This table gives calculated density of states near the Fermi level, band gap and mean nearest-neighbour distance for 11 films that contain indium. The method is PBEsol, and the calculations were done in VASP 6.6.1.

```
crystal          crystal structure                     film  DOS within 0.2 eV of the Fermi level (states/eV per atom)  band gap (eV)  mean nearest-neighbour distance (Å)
SrIn2(10-11)              P6_3/mmc                    7.6 Å                                                       0.81           0.00                               3.0927
LuInCu2(110)               Heusler                    6.8 Å                                                       0.59           0.00                               2.7344
InNi2Sb(010)                Pmn2_1                   12.2 Å                                                       0.54           0.00                               2.5208
LiInCuAu(110)                F-43m                    8.8 Å                                                       0.39           0.00                               2.6539
In2AuSn2(010)                 Fmm2                    4.9 Å                                                       0.51           0.00                               2.9665
InAuO2(10-10)                 R-3m                    5.7 Å                                                       0.67           0.00                               2.0135
InN(110)                         –   8 Å, In at the surface                                                       0.24           0.00                               2.2591
Ba4Mg7In(10-10)                  –  11 Å, In at the surface                                                       0.93           0.00                               3.3051
GaInP2(110)                      –   8 Å, Ga at the surface                                                       0.38           0.00                               2.5014
InB2N3(110)                      –   8 Å, In at the surface                                                       0.26           0.00                               1.6564
LaIn3(111)                       –   8 Å, In at the surface                                                       0.90           0.00                               3.2036
```

Crystals with a larger mean nearest-neighbour distance tend to have a higher density of states near the Fermi level as well. Compare LiInCuAu(110) with InAuO2(10-10). With 2.6539 Å against 2.0135 Å, LiInCuAu(110) has the larger mean nearest-neighbour distance. Its density of states near the Fermi level, however, is lower, at 0.39 states/eV per atom against 0.67 states/eV per atom. At one end of the mean nearest-neighbour distance column stands Ba4Mg7In(10-10) with 3.3051 Å. At the other end stands InB2N3(110) with 1.6564 Å.